Listed below are the calculated maximum zone-centre phonon frequency without LO shift and elastic constant C11 of 9 crystals that contain magnesium. All values come from PBEsol calculations carried out in VASP.

| crystal | max. phonon at Γ, no LO shift (cm⁻¹) | C11 (GPa) |
|---|---|---|
| CaMg2PN (P4/mmm) | 557.2 | 186 |
| MgCuP (P4/nmm) | 344.0 | 182 |
| CsMg4AsN2 (P4/mmm) | 479.2 | 125 |
| MgCd3Se2S2 (P3m1) | 346.8 | 78 |
| Mg3Se2S (P3m1) | 357.5 | 78 |
| Mg4Sc (I4/m) | 259.6 | 65 |
| MgCd5Te4Se2 (P3m1) | 270.1 | 62 |
| MgZnAsI (P3m1) | 330.4 | 57 |
| Li2MgPb (Heusler) | 320.3 | 41 |

The table shows a tendency for the maximum zone-centre phonon frequency without LO shift to be higher in crystals whose elastic constant C11 is higher. The tendency does not hold for every pair. For MgCuP, the elastic constant C11 is higher than for Mg3Se2S (182 GPa and 78 GPa), but the maximum zone-centre phonon frequency without LO shift is lower (344.0 cm⁻¹ and 357.5 cm⁻¹). Similarly, Mg4Sc and MgZnAsI do not conform. The elastic constant C11 of Mg4Sc, 65 GPa, is higher than the 57 GPa of MgZnAsI. Even so, the maximum zone-centre phonon frequency without LO shift of Mg4Sc (259.6 cm⁻¹) is lower than that of MgZnAsI (330.4 cm⁻¹). The highest maximum zone-centre phonon frequency without LO shift in the table belongs to CaMg2PN, at 557.2 cm⁻¹, and the lowest to Mg4Sc, at 259.6 cm⁻¹. Whether all of these crystals can actually be made is not settled by calculations of this kind, and some exist only on paper.